**Crystals that contain tellurium: Debye temperature, density and elastic constant C44**

Ran 18 crystals that contain tellurium in LAMMPS with Stillinger-Weber. The table lists the resulting Debye temperature, density and elastic constant C44.

```
crystal             elastic Debye temperature (K)  density (g/cm³)  C44 (GPa)
HgTe (wurtzite)                               138              8.1         13
Hg5Te4S (R3m)                                 146              8.1         14
Hg4Te2SeS (P3m1)                              153              8.1         15
HgZnTe2 (P3m1)                                167              7.0         14
Hg6TeSeS4 (P3m1)                              177              7.9         19
Zn4Hg4Te5S3 (P3m1)                            186              6.9         18
ZnCd7Te8 (P3m1)                               191              5.9         18
Cd4Te3Se (P-4m2)                              202              5.9         26
Cd4Te3Se (P-43m)                              202              5.9         26
ZnCd4Te4Se (I-4m2)                            202              5.8         24
ZnCd3Te2Se2 (P3m1)                            221              5.8         22
Cd2HgTeS2 (P3m1)                              225              6.2         25
Zn6Te5Se (P3m1)                               226              5.6         22
Cd3TeS2 (P3m1)                                261              5.3         29
Zn3CdTe2SeS (P3m1)                            268              5.4         27
Zn6Te3Se2S (P3m1)                             287              5.3         28
Zn4TeSe2S (P-42m)                             296              5.1         41
Zn6TeSe4S (P3m1)                              296              5.1         28
```

7 crystals contain mercury. Their mean Debye temperature is 170 K. The others average 241 K. Where the Debye temperature is higher, the density is mostly lower. Compare Cd2HgTeS2 and ZnCd4Te4Se. Cd2HgTeS2 has the higher Debye temperature, 225 K against 202 K. But its density is higher, 6.2 g/cm³ against 5.8 g/cm³.